### Comparison of point defects in crystals that contain nitrogen by distance to the site's neighbours and change in volume per atom

This entry collects 18 point defects in crystals that contain nitrogen. For each one, the distance to the site's neighbours and change in volume per atom were calculated with LDA, and the runs were done in SIESTA.

| crystal | crystal structure | defect | mean distance to neighbours (Å) | change in volume (%) |
|---|---|---|---|---|
| SiGeN2O | P2_1 | 16.7% B | 1.5398 | -2.336 |
| InN | zinc blende | Si-doped, cell of 32 atoms | 1.7966 | -2.797 |
| PtN2 | Pa-3 | Ir-doped, cell of 24 atoms | 2.0384 | 0.103 |
| Ta2NbN3 | P-62c | 8.33% V | 2.1113 | -0.934 |
| HfTi5N6 | P2/m | 10% W | 2.1252 | 0.568 |
| ZrTi3Nb2N6 | P4/mmm | 16.7% C | 2.1367 | 0.804 |
| Ti4NbN5 | Immm | 10% O | 2.1967 | 0.386 |
| Sc3Al2N5 | R-3m | 20% O | 2.2025 | 0.104 |
| GaIn2N3 | P3m1 | 8.33% Pb | 2.2182 | 1.335 |
| TiN | rock salt | 12.5% Pd | 2.2205 | 2.936 |
| Zr2N | rutile | 25% O | 2.2566 | -0.331 |
| In4PN3 | Pmm2 | 25% Hg | 2.2836 | 1.907 |
| WN | WC type | 12.5% O, +0.8% biaxial strain in the (0001) plane | 2.2989 | 1.898 |
| Y2Sc3N5 | Immm | 20% C | 2.3387 | 2.150 |
| TiBrN | Pmmn | 12.5% S | 2.3943 | -1.166 |
| Ti3Nb2N5 | I4/mmm | 20% P | 2.4841 | 14.665 |
| Hf2Ti3N5 | Immm | 20% Se | 2.6766 | 18.063 |
| Sc5InN6 | P-3m1 | 16.7% Si | 2.7887 | 10.508 |

The distance to the site's neighbours spans a range from 1.5398 Å for SiGeN2O with 16.7% B up to 2.7887 Å for Sc5InN6 with 16.7% Si, which mark the smallest and largest values in the set. Crystals with a larger distance to the site's neighbours tend to have a larger change in volume per atom as well, though the trend has exceptions. The trend does not hold for TiBrN with 12.5% S compared with ZrTi3Nb2N6 with 16.7% C. Although TiBrN with 12.5% S has the larger distance to the site's neighbours, 2.3943 Å against 2.1367 Å, its change in volume per atom of -1.166 % is smaller than the 0.804 % of ZrTi3Nb2N6 with 16.7% C. If you separate out the 3 crystals that contain scandium, their mean distance to the site's neighbours comes to 2.4433 Å. The remaining crystals have a mean of 2.1852 Å.